The maximum gap near the Fermi level, change in volume per atom and distance to the site's neighbours of 8 point defects in crystals that contain selenium are given below. Each value is a calculated result. The calculations used PBE+D3(BJ) in VASP 6.6.1.

| crystal | crystal structure | defect | max. gap near the Fermi level (eV) | change in volume (%) | mean distance to neighbours (Å) |
|---|---|---|---|---|---|
| Mo2TeSe2S | P3m1 | Sb-doped, +1.5% biaxial strain in the (0001) plane, cell of 24 atoms | 0.2 | -0.745 | 2.7788 |
| Se | P3_121 | 5.56% Cl | 0.2 | -0.721 | 2.6332 |
| HfSe2 | CdI2 type | N-doped, −1.5% biaxial strain in the (0001) plane, cell of 27 atoms | 0.4 | -0.183 | 2.0392 |
| BiSeI | Pnma | 25% As | 0.7 | -0.115 | 2.8110 |
| MoSeS | R3m | 25% Sb | 0.4 | 0.413 | 2.7451 |
| W3MoSe8 | Pmm2 | Te-doped, cell of 24 atoms | 0.8 | 1.567 | 2.7064 |
| WSe2 | P6_3/mmc | Te-doped, cell of 24 atoms | 0.8 | 1.574 | 2.7058 |
| Mo2Se3S | P3m1 | I-doped, cell of 36 atoms | 0.5 | 1.811 | 2.7747 |

Of all crystals here, I-doped Mo2Se3S has the largest change in volume per atom. Its value is 1.811 %. The smallest change in volume per atom is that of Sb-doped Mo2TeSe2S, at -0.745 %. Crystals with a larger change in volume per atom mostly have a larger maximum gap near the Fermi level as well. This is a tendency, not a strict rule. I-doped Mo2Se3S and Te-doped W3MoSe8 go against this tendency. I-doped Mo2Se3S has the larger change in volume per atom, 1.811 % against 1.567 %. Yet its maximum gap near the Fermi level is smaller, 0.5 eV against 0.8 eV.